We calculated the maximum atomic spin moment and density of states near the Fermi level of 14 films that contain cobalt. The calculations used revPBE and were run in SIESTA 5.4.2. The structures used here were relaxed with PBEsol before these calculations were made.

| crystal | crystal structure | film | max. spin moment of an atom (μB) | DOS within 0.2 eV of the Fermi level (states/eV per atom) |
|---|---|---|---|---|
| CoNiPd(11-20) | P3m1 | 3.9 Å | 2.063 | 1.4 |
| AlCo2Pt(110) | Pmmm | 8.5 Å | 1.539 | 1.3 |
| FeCo4(110) | I4/mmm | 3.5 Å | 2.994 | 1.2 |
| FeCoNi(100) | I4mm | 3.7 Å | 2.943 | 1.1 |
| CoCuPt2(110) | Pmmm | 4.3 Å | 2.094 | 1.1 |
| Fe2Co3Ni3(111) | – | 8 Å, Co at the surface | 2.842 | 0.9 |
| MnCoNiPd(110) | Pmm2 | 8.5 Å | 3.990 | 0.9 |
| Fe2CoPd(110) | P4/mmm | 3.8 Å | 2.972 | 0.9 |
| CoCu3Ag(010) | Imm2 | 7.2 Å | 1.856 | 0.8 |
| CoCu2(110) | I4/mmm | 6.9 Å | 1.812 | 0.8 |
| AlCo(10-10) | R-3m | 4.6 Å | 1.445 | 0.7 |
| Mn2CoNiP2(010) | P2_1/m | 5.1 Å | 3.280 | 0.7 |
| ZrTiCoSi2(100) | I-4m2 | 7.5 Å | 0.775 | 0.7 |
| FeCoO2(110) | P4/mmm | 8.5 Å | 3.705 | 0.5 |

Of all crystals in the table, MnCoNiPd(110) has the largest maximum atomic spin moment and ZrTiCoSi2(100) the smallest. In this table, the maximum atomic spin moment and the density of states near the Fermi level show no clear relation. The 5 crystals that contain iron have a mean maximum atomic spin moment of 3.091 μB. The others have a mean of 2.095 μB.